### Computed values of elastic constant C11 and phonon-limited resistivity at 300 K for crystals that contain nickel

The following values of elastic constant C11 and phonon-limited resistivity at 300 K were obtained from PBEsol calculations in the unnamed plane-wave code for 8 crystals that contain nickel.

```
crystal            C11 (GPa)  resistivity from phonons at 300 K (μΩ cm)
Ta2Ni (I4/mcm)         350.0                                      46.11
ScNiGe (P-62m)         220.7                                      28.12
HfNiSi4 (R-3m)         220.0                                      33.24
Al3NiCuPt (P4mm)       189.8                                      12.75
HfNiRuSi2 (I-4m2)      297.6                                      20.00
Al3NiIrRu (P3m1)       358.4                                       8.87
TaAlCoNi (P4mm)        308.3                                      19.95
Ni2Pd2SiGe (P4mm)      245.9                                      10.96
```

There is no clear tendency linking the phonon-limited resistivity at 300 K to the elastic constant C11 here.